The following table gives formation energy and band gap for 10 crystals that contain sodium, as calculated by GPAW at the PBE level.

```
crystal     structure  formation energy (eV/atom)  band gap (eV)
BaNaLi4Si2       Pmm2                     -0.1662           0.00
NaS         CsCl type                     -0.4710           0.00
NaPdSi2          Cmcm                     -0.2182           0.00
Na3Sb            Pmm2                     -0.2258           0.00
Na6CS           P-6m2                      0.1250           0.00
Na2LiCo3O6       C2/m                     -1.3311           0.92
K2Na5AgSe4         Cm                     -0.9375           1.01
KNa2Nb3O9        P3m1                     -2.5250           2.41
Na2InBr2Cl       P3m1                     -1.3874           2.89
NaLaZr2O6        Pmm2                     -3.1684           3.50
```

In most cases, the larger the band gap, the lower the formation energy. K2Na5AgSe4 and Na2LiCo3O6 do not follow this tendency. The band gap of K2Na5AgSe4 is larger (1.01 eV vs. 0.92 eV), yet its formation energy is higher than that of Na2LiCo3O6 (-0.9375 eV/atom vs. -1.3311 eV/atom).

Whether each crystal can be synthesised is not determined by calculations of this kind, and some of them are hypothetical.